# Calculated elastic constant C33, band gap and formation energy of crystals that contain selenium

Below are elastic constant C33, band gap and formation energy for 11 crystals that contain selenium. These are calculated values, obtained with optB88-vdW in SIESTA.

```
crystal	structure	C33 (GPa)	band gap (eV)	formation energy (eV/atom)
HfSeS	P3m1	45.37	0.724	-1.661
Al2SeS	R3m	34.18	1.339	-1.037
Mg2InAgSe4	I-42m	54.34	1.126	-0.872
Ga3InSe2S2	P3m1	41.06	0.655	-0.671
Zn6Te2Se3S	P3m1	107.14	0.376	-0.624
Zn4TeSe3	R3m	99.69	0.439	-0.608
TaPtSe4	P-3m1	42.14	0.000	-0.538
ZnBeTeSe	P3m1	132.35	1.505	-0.500
PtSe2	CdI2 type	24.94	0.000	-0.327
CdPSe3	R-3	37.84	1.053	-0.306
CdAsSe3	R-3	36.98	0.508	-0.197
```

The elastic constant C33 ranges from 24.94 GPa for PtSe2 to 132.35 GPa for ZnBeTeSe. We find no clear trend of the formation energy with the elastic constant C33 in this set. Mean elastic constant C33: 113.06 GPa for the 3 crystals that contain tellurium, 39.61 GPa for the rest.